Crystals that contain gallium, basal-plane lattice thermal conductivity at 300 K, minimum optical phonon frequency, band gap and formation energy

This entry lists 7 crystals that contain gallium together with their basal-plane lattice thermal conductivity at 300 K, minimum optical phonon frequency, band gap and formation energy, which I obtained from r2SCAN calculations in the unnamed code.

| crystal | basal-plane lattice thermal conductivity at 300 K (W/(m K)) | min. optical phonon at Γ (cm⁻¹) | band gap (eV) | formation energy (eV/atom) |
|---|---|---|---|---|
| Ga6SbP5 (P3m1) | 39.4 | 39.5 | 0.0 | −0.413 |
| Ga7Sb3As4 (R3m) | 21.6 | 30.9 | 0.0 | −0.323 |
| Ga2In4As3P3 (P3m1) | 19.4 | 32.7 | 0.4 | −0.383 |
| AlGa2In2N5 (I-4m2) | 95.9 | 91.2 | 1.2 | −0.564 |
| AlGa2In2P5 (R3m) | 37.7 | 45.0 | 1.3 | −0.473 |
| AlGa4As2P3 (R3m) | 37.4 | 50.6 | 1.6 | −0.531 |
| GaN (P4_2/mnm) | 133.6 | 81.4 | 2.3 | −0.598 |

On the whole, the band gap is smaller where the formation energy is higher. Compare Ga2In4As3P3 with Ga6SbP5: the first has the higher formation energy (−0.383 eV/atom against −0.413 eV/atom) and still the larger band gap (0.4 eV against 0.0 eV).